## Ionisation energy and band gap across a set of films with (110) faces

Each row of the table is one of 17 films with (110) faces, and the columns give the ionisation energy and band gap. These values were obtained by calculation with HSE06@PBE in GPAW. Before these calculations, the crystal structures had been relaxed with a different method, PBEsol.

```
crystal	crystal structure	film	ionisation energy (eV)	band gap (eV)
PbTe(110)	rock salt	13.7 Å	4.9	1.2
BeSe(110)	zinc blende	9.1 Å	6.5	3.0
HfSnS4(110)	Imma	10.2 Å	6.8	2.0
Cs3I2Br(110)	P4/mmm	6.3 Å	5.8	4.6
NaC(110)	I4_1/acd	11.9 Å	5.9	4.4
ZnS(110)	zinc blende	9.5 Å	6.9	3.6
LiF(110)	rock salt	15.6 Å	9.0	8.1
ZrO2(110)	–	7 Å, Zr at the surface	7.1	5.2
LiAgCl2(110)	P4/mmm	8.0 Å	6.0	2.9
Pb3TeSeS(110)	I4mm	9.3 Å	4.6	1.1
SnS(110)	Pnma	9.4 Å	5.3	1.1
ZnO(110)	zinc blende	9.7 Å	7.5	2.8
AlGa2Sb3(110)	C222_1	5.8 Å	4.6	0.6
Li2S(110)	antifluorite	12.0 Å	6.1	4.5
RbInS2(110)	I-42d	7.8 Å	5.6	3.1
TlBr(110)	rock salt	4.6 Å	6.3	4.2
SiO2(110)	C222_1	4.4 Å	9.7	7.5
```

Scanning the band gap column, you will find the largest value for LiF(110), at 8.1 eV, and the smallest for AlGa2Sb3(110), at 0.6 eV. There is a tendency here, though not a strict law. A higher ionisation energy generally goes with a larger band gap. The trend breaks for ZnO(110) and Cs3I2Br(110): ZnO(110) has a higher ionisation energy (7.5 eV, against 5.8 eV for Cs3I2Br(110)), but the band gap of ZnO(110) is smaller, at 2.8 eV against 4.6 eV. A mean band gap of 5.2 eV for the 3 crystals that contain oxygen stands against 3.2 eV for all the others.